In the following table, 14 crystals of two elements are compared by their maximum atomic spin moments, as calculated with MS2 in VASP. The crystal structures were relaxed beforehand with PBEsol. Unlike the other columns, the mean atomic mass is derived from the formula rather than from the calculations.

```
crystal             max. spin moment of an atom (μB)  mean atomic mass (u)
MnAs (Pnma)                                      1.9                  64.9
Ni3Pt (Pmmm)                                     0.9                  92.8
CrSb (zinc blende)                               3.5                  86.9
NiO (R-3m)                                       1.6                  37.3
TiN (WC type)                                    0.5                  30.9
Fe3Pb2 (R-3m)                                    2.4                 116.4
MnAs (P6_3/mmc)                                  3.7                  64.9
Fe2Mo (P6_3/mmc)                                 1.5                  69.2
Gd2O3 (P-3m1)                                    6.8                  72.5
NiPt (R-3m)                                      1.0                 126.9
Tl3Co (P4_2/mnm)                                 1.4                 168.0
Pr2O3 (P-3m1)                                    1.9                  66.0
MnTe (NiAs type)                                 3.8                  91.3
CrSb (NiAs type)                                 3.0                  86.9
```

For the crystals listed, the maximum atomic spin moment varies without any clear dependence on the mean atomic mass. Averaged over the 3 crystals that contain nickel, the maximum atomic spin moment is 1.2 μB. The remaining crystals give a mean of 2.8 μB.